**Table of melting point and volume per atom for crystals that contain gallium**

Calculations with r2SCAN, performed in VASP, provide the melting point and volume per atom of 7 crystals that contain gallium, which are shown in the table. A machine-learned potential gave a first melting point, which was then corrected to r2SCAN.

| crystal | melting point (K) | volume per atom (Å³) |
|---|---|---|
| GaSb (zinc blende) | 1082 | 28.9 |
| AgGaS2 (I-42d) | 1297 | 21.5 |
| ZrGa3 (I4/mmm) | 1477 | 17.0 |
| Ga3Pt2 (P-3m1) | 1045 | 16.4 |
| Ti3Ga (P6_3/mmc) | 1518 | 16.2 |
| GaPt (P2_13) | 1077 | 14.9 |
| GaNi (CsCl type) | 1285 | 11.9 |

Of all the entries, Ga3Pt2 shows the lowest melting point and Ti3Ga the highest, with values of 1045 K and 1518 K respectively. No clear connection between the volume per atom and the melting point can be seen among these crystals. The crystals Ga3Pt2 and Ti3Ga have nearly the same volume per atom (16.4 Å³ and 16.2 Å³), but clearly different values of melting point (1045 K and 1518 K).